The following table holds calculated work function and mean nearest-neighbour distance for 8 films that contain palladium. We run all calculations with r2SCAN in VASP.

```
crystal        crystal structure                    film  work function (eV)  mean nearest-neighbour distance (Å)
PdPt(110)                 P4/mmm                  13.6 Å               5.424                                 2.74
PdPtSi(100)                I-4m2                  12.1 Å               5.027                                 2.42
PdTe(10-10)            NiAs type                  10.8 Å               4.900                                 2.76
Ag2PdO2(010)                Immm                   6.7 Å               4.818                                 2.14
Pd4S(100)                P-42_1c                  10.2 Å               4.798                                 2.31
In3Pd2(11-20)              P-3m1                   4.5 Å               4.416                                 2.79
PdSn4(110)                     –  8 Å, Sn at the surface               4.282                                 2.69
SrPd2As2(100)             I4/mmm                   8.7 Å               3.896                                 2.61
```

Sorting by mean nearest-neighbour distance does not bring the work function values into any clear order. For work function, the values run between 3.896 eV for SrPd2As2(100) and 5.424 eV for PdPt(110).